We calculate the minimum direct gaps of 17 crystals that contain oxygen with HSE06 in the unnamed code and collect the values in the table below. A relaxation with r2SCAN provides the crystal structures used here. The mean atomic mass does not come from the calculations. It follows from the formula. Calculations of this kind do not show whether all of these crystals can be made, and some of them exist only on paper.

| crystal | minimum direct gap (eV) | mean atomic mass (u) |
|---|---|---|
| CaMgC2O6 (R-3) | 7.683 | 18 |
| SiO2 (P3_221) | 8.082 | 20 |
| MgSO4 (Cmcm) | 7.828 | 20 |
| MgO (rock salt) | 6.541 | 20 |
| Al2O3 (R-3c) | 8.104 | 20 |
| ScAlO3 (R-3c) | 5.782 | 24 |
| ScZnGaO4 (R3m) | 4.213 | 35 |
| MgCdO2 (P4/nmm) | 2.982 | 42 |
| BaTiO3 (Amm2) | 4.185 | 47 |
| LiTaO3 (R3c) | 5.447 | 47 |
| Sc2ZrPbO6 (R32) | 3.518 | 48 |
| MgSn2O3 (P3m1) | 2.258 | 52 |
| La3NbO7 (Cmcm) | 4.464 | 57 |
| Ba2HfTiO6 (P4/mmm) | 3.409 | 60 |
| Ba2ZrHfO6 (P4/mmm) | 5.040 | 64 |
| Lu3NbO7 (Cmcm) | 4.305 | 66 |
| La2ZrPbO6 (R32) | 2.761 | 67 |

Al2O3 has the largest minimum direct gap in the table, 8.104 eV, and MgSn2O3 the smallest, 2.258 eV. Crystals with a higher mean atomic mass mostly have a smaller minimum direct gap. Ba2ZrHfO6 and MgCdO2 go against this tendency: Ba2ZrHfO6 has the higher mean atomic mass (64 u against 42 u), yet its minimum direct gap is larger (5.040 eV against 2.982 eV).